**Computed volume per atom and density of crystals that contain arsenic**

We run UPET with PET-MAD-S 1.6 on 14 crystals that contain arsenic and report their calculated volume per atom and density in the table. The column for mean atomic mass follows directly from each formula and involves no calculation of the crystal.

```
crystal,structure,mean atomic mass (u),volume per atom (Å³),density (g/cm³)
MgBe2As2,P-3m1,38,15.93,4.0
Cs2AuAsI6,P4/mmm,130,39.80,5.4
GaIn2As3,Cc,87,26.44,5.5
ZnBeSn2As4,I-4,76,23.75,5.3
BiAs,NiAs type,142,27.31,8.6
Cs2AuAsI6,Fm-3m,130,39.80,5.4
AlGa2InAs4,Pm,73,24.21,5.0
Cu3AsS4,Pmn2_1,49,18.14,4.5
GaAlAs2,Pmc2_1,62,22.90,4.5
Al2In2AsN3,Pm,50,15.36,5.4
InB3As4,P-43m,56,17.10,5.4
GaIn5AsP5,Pmm2,73,25.17,4.8
Ga3In3SbAs5,Cm,87,26.49,5.5
AlGa2In3As6,P3m1,80,25.62,5.2
```

Crystals with a larger volume per atom mostly have a higher mean atomic mass as well. One exception involves Cs2AuAsI6 (P4/mmm) and BiAs. The volume per atom of Cs2AuAsI6 (P4/mmm) is larger (39.80 Å³ against 27.31 Å³), but its mean atomic mass is lower (130 u against 142 u).